For 12 crystals of space group P4mm, the mean nearest-neighbour distance, formation energy and density given below were obtained from r2SCAN calculations performed in GPAW.

| crystal | mean nearest-neighbour distance (Å) | formation energy (eV/atom) | density (g/cm³) |
|---|---|---|---|
| In4Au3Sn | 3.011 | -0.072 | 10.8 |
| Ca2LaGeP | 2.806 | -0.614 | 3.2 |
| Cu3Te2 | 2.623 | -0.059 | 7.5 |
| TiNb2CoCu6 | 2.499 | 0.047 | 8.5 |
| Cu3Se2 | 2.447 | -0.136 | 6.9 |
| Cu3S2 | 2.303 | -0.179 | 5.5 |
| Hf2TaWN2 | 2.253 | -0.526 | 14.4 |
| YSc2InN4 | 2.238 | -1.518 | 5.8 |
| Nb2CrMoN2 | 2.123 | -0.860 | 8.5 |
| Sr2HfTiO6 | 2.098 | -3.515 | 6.3 |
| Sr2ZrTiO6 | 2.092 | -3.491 | 5.2 |
| ZrTiPb2O6 | 2.033 | -2.624 | 7.8 |

In most cases, the mean nearest-neighbour distance is larger where the formation energy is higher. Comparing Cu3Se2 with Ca2LaGeP gives a counterexample. The formation energy of Cu3Se2 (-0.136 eV/atom) exceeds that of Ca2LaGeP (-0.614 eV/atom), while the mean nearest-neighbour distance of Cu3Se2 (2.447 Å) is smaller than that of Ca2LaGeP (2.806 Å).